For 12 crystals of space group P6/mmm, we calculated the volume per atom and density with revPBE+D3(BJ), using VASP 6.6.1, and the results are collected in the table below. The mean atomic mass in the table is not a calculated result, but follows directly from the chemical formula.

```
crystal   volume per atom (Å³)  mean atomic mass (u)  density (g/cm³)
GaIr3Si2                  15.6                 117.1             12.4
HfB2                       9.6                  66.7             11.5
TlBi2                     30.4                 207.4             11.3
Ge                        18.2                  72.6              6.6
ZrAs                      21.1                  83.1              6.5
ZrB2                       9.9                  37.6              6.3
Ti                        15.7                  47.9              5.0
La2O3                     22.7                  65.2              4.8
TiB2                       8.2                  23.2              4.7
Si                        14.0                  28.1              3.3
CaB2                      11.7                  20.6              2.9
MgB2                       9.1                  15.3              2.8
```

The largest volume per atom in the table belongs to TlBi2 (30.4 Å³), and the smallest belongs to TiB2 (8.2 Å³). There is a broad tendency for the mean atomic mass to be higher in crystals whose volume per atom is larger. The trend does not hold for La2O3 and GaIr3Si2. Although the volume per atom of La2O3, 22.7 Å³, is larger than that of GaIr3Si2, 15.6 Å³, its mean atomic mass is lower, at 65.2 u against 117.1 u. Of the entries, 5 crystals contain boron, and their mean volume per atom is 9.7 Å³, whereas the remaining crystals average 19.7 Å³.